# Results for crystals of space group Amm2: band gap and lattice parameter a

The following values of band gap and lattice parameter a were obtained from revPBE calculations in GPAW 26.7.0 for 6 crystals of space group Amm2.

\begin{tabular}{lrr}
\hline
crystal & band gap (eV) & a (Å) \\
\hline
NaNbO3 & 2.4 & 3.94 \\
AlGa3As2P2 & 1.0 & 4.01 \\
AlGa3Sb2P2 & 0.2 & 4.17 \\
AlGa3Bi2P2 & 0.0 & 4.23 \\
AlNi & 0.0 & 3.61 \\
HfTiSi4 & 0.0 & 3.63 \\
\hline
\end{tabular}

The lattice parameter a is largest for AlGa3Bi2P2, at 4.23 Å, and smallest for AlNi, at 3.61 Å. Knowing the band gap of a crystal in this table gives no clear indication of its lattice parameter a. The series AlGa3As2P2 4.01 Å, AlGa3Sb2P2 4.17 Å, AlGa3Bi2P2 4.23 Å exchanges one element for the next heavier member of its group. At each step, the lattice parameter a becomes larger.